### Maximum shift of a host atom, maximum atomic spin moment and gap between filled and empty levels of fluorine interstitials from calculation

Using the unnamed code with PBE, the maximum shift of a host atom, maximum atomic spin moment and gap between filled and empty levels were calculated for 11 fluorine interstitials, and the table below presents them side by side.

| crystal | crystal structure | defect | max. shift of a host atom (Å) | max. spin moment of an atom (μB) | gap between filled and empty levels (eV) |
|---|---|---|---|---|---|
| HfO2 | P2_1/c | F interstitial, cell of 25 atoms | 0.719 | 0.53 | 0.551 |
| GeO2 | P4_2/mnm | F interstitial, cell of 25 atoms | 0.774 | 0.55 | 1.171 |
| BaLiF3 | cubic perovskite | F interstitial, cell of 41 atoms | 0.607 | 0.38 | 0.816 |
| AgHF2 | R-3m | F interstitial, cell of 53 atoms | 0.648 | 0.09 | 0.000 |
| Si2GeO6 | C2 | F interstitial, cell of 37 atoms | 0.569 | 0.42 | 0.489 |
| ZrZnF6 | Fm-3m | F interstitial, cell of 33 atoms | 1.532 | 0.46 | 0.641 |
| ZrHf2N4 | Pm | F interstitial, cell of 29 atoms | 0.395 | 0.44 | 0.272 |
| CsRbNi2Cl6 | P-6m2 | F interstitial, cell of 31 atoms | 1.552 | 1.46 | 0.073 |
| Al2O3 | C2/m | F interstitial, cell of 31 atoms | 0.493 | 0.21 | 0.000 |
| CrAgSe2 | R3m | F interstitial, +1% biaxial strain in the (0001) plane, cell of 29 atoms | 1.861 | 2.80 | 0.000 |
| La2Ti2O7 | Cmc2_1 | F interstitial, cell of 45 atoms | 0.870 | 0.44 | 0.830 |

A general trend links the two properties, in that a larger maximum atomic spin moment usually comes with a larger maximum shift of a host atom. The F interstitial in ZrHf2N4 and the F interstitial in AgHF2 run against this tendency. The F interstitial in ZrHf2N4 has the larger maximum atomic spin moment (0.44 μB against 0.09 μB), while its maximum shift of a host atom of 0.395 Å is smaller than the 0.648 Å of the F interstitial in AgHF2. The maximum atomic spin moment ranges from 0.09 μB for the F interstitial in AgHF2 up to 2.80 μB for the F interstitial in CrAgSe2, so these two crystals mark the smallest and the largest maximum atomic spin moment in the table.